The table below lists ionisation energy, minimum direct gap and electron affinity for 14 films that contain tellurium, calculated with r2SCAN in GPAW.

```
crystal            crystal structure    film  ionisation energy (eV)  minimum direct gap (eV)  electron affinity (eV)
CdPbTeSe(11-20)                  R3m   6.4 Å                    5.18                     2.11                     3.2
YTeCl(11-20)                  P6_3mc   6.4 Å                    5.16                     1.86                     3.3
Zn3Te2Se(11-20)                 P3m1   8.5 Å                    5.60                     2.22                     3.4
HgZnTe2(11-20)                   R3m   4.4 Å                    5.46                     2.08                     3.5
Pb3TeSe2(001)                   Immm  13.2 Å                    4.79                     1.22                     3.6
CdHgTeS(11-20)                  P3m1   4.4 Å                    5.82                     2.16                     3.7
MgCdHgTe3(010)                  Imm2   9.2 Å                    5.56                     1.70                     3.9
CdSiTeC(11-20)                   R3m   3.9 Å                    5.51                     1.72                     3.9
Pb4TeSeS2(100)                  C2/m  14.1 Å                    5.53                     1.62                     4.1
Ge2TeSe(010)                      Cm  10.1 Å                    5.06                     1.16                     4.1
Cd2HgTe2Se(11-20)               P3m1   9.0 Å                    5.55                     1.36                     4.2
Ge2SnTe2Se(11-20)               P3m1   6.3 Å                    5.08                     1.02                     4.3
Pb4TeSe2S(001)                  C2/m  21.3 Å                    5.22                     0.97                     4.3
GaTlTe2(100)                  I4/mcm   4.2 Å                    5.43                     1.08                     4.3
```

In general, the minimum direct gap is smaller where the electron affinity is larger. Against the tendency, CdHgTeS(11-20) shows a larger electron affinity than YTeCl(11-20) (3.7 eV against 3.3 eV) together with a larger minimum direct gap (2.16 eV against 1.86 eV).